The following table gives shear modulus and elastic constant C12 for 10 crystals that contain gallium. The values were obtained with MACE-MPA-0, as implemented in MACE.

```
crystal      structure  shear modulus (GPa)  C12 (GPa)
Al2Ga6SbAs7       P3m1                 30.7         50
GaInSb2            R3m                 21.0         30
Al3Ga2SbAs4        R3m                 30.9         48
GaBSbN            P3m1                 26.1         33
ScGaO3             R3c                 75.2        150
AlGa3Ag4O8       P-3m1                 58.7         85
Y2ScGaN4          R-3m                 87.0        121
Al2Ga3InN6        P3m1                 90.8         98
Mn3Ga2Co6Sn      P-3m1                 83.2        107
Ba6GaN5       P6_3/mcm                 16.6         45
```

Among these crystals, the shear modulus is highest for Al2Ga3InN6, at 90.8 GPa, and lowest for Ba6GaN5, at 16.6 GPa. In general, the elastic constant C12 is higher where the shear modulus is higher. Al2Ga3InN6 does not follow this tendency: its shear modulus is higher than that of ScGaO3 (90.8 GPa compared with 75.2 GPa), yet its elastic constant C12 is lower (98 GPa compared with 150 GPa).